Listed below are 6 crystals of the CsCl type that contain thallium together with their Poisson's ratio, longitudinal speed of sound and lattice parameter a. These values were obtained from calculations with PBEsol performed in VASP.

```
crystal  Poisson's ratio  longitudinal speed of sound (km/s)   a (Å)
SrTl              0.2534                                 2.7  4.0240
TlBr              0.3197                                 2.3  3.9144
TlCl              0.3275                                 2.5  3.7672
YTl               0.3541                                 3.1  3.7330
MgTl              0.4281                                 2.4  3.6208
LiTl              0.2591                                 2.6  3.4183
```

Ordering the crystals by longitudinal speed of sound did not bring their Poisson's ratio into any evident pattern. The longitudinal speed of sound ranged from 2.3 km/s for TlBr to 3.1 km/s for YTl.